### Table of crystals that contain scandium with bulk modulus, Debye temperature and mean nearest-neighbour distance

Here we collect bulk modulus, Debye temperature and mean nearest-neighbour distance of 10 crystals that contain scandium, each value calculated with PET-OMat-S using UPET.

```
crystal          structure  bulk modulus (GPa)  elastic Debye temperature (K)  mean nearest-neighbour distance (Å)
Sc4GaN5               R-3m                 198                         706.09                               2.2300
Sc3Al3GaIn4BN12         P3                 150                         524.94                               1.9306
Sc4Fe3CoRh4           P2/m                 116                         370.73                               2.5907
ScTl3C3           P6_3/mmc                  83                         253.18                               2.3615
Sc2AlInN4             Cmmm                 193                         731.49                               2.1829
YSc2Al2N5              R3m                 198                         755.42                               2.1885
KScGa8                C2/m                  47                         235.25                               2.6909
Y2Sc3N5               R-3m                 173                         718.69                               2.3216
YSc2N3              I4/mmm                 174                         741.67                               2.2329
ScZrMnCo              P4mm                  99                         359.78                               2.7340
```

For the Debye temperature, YSc2Al2N5 leads the table with 755.42 K, and KScGa8 comes last with 235.25 K. We see a general tendency for a higher bulk modulus to go with a higher Debye temperature. Sc4GaN5 and YSc2N3 do not fit the tendency. With the higher bulk modulus (198 GPa against 174 GPa), Sc4GaN5 still has the lower Debye temperature (706.09 K against 741.67 K). The 6 crystals that contain nitrogen have a mean Debye temperature of 696.38 K. The others average 304.74 K.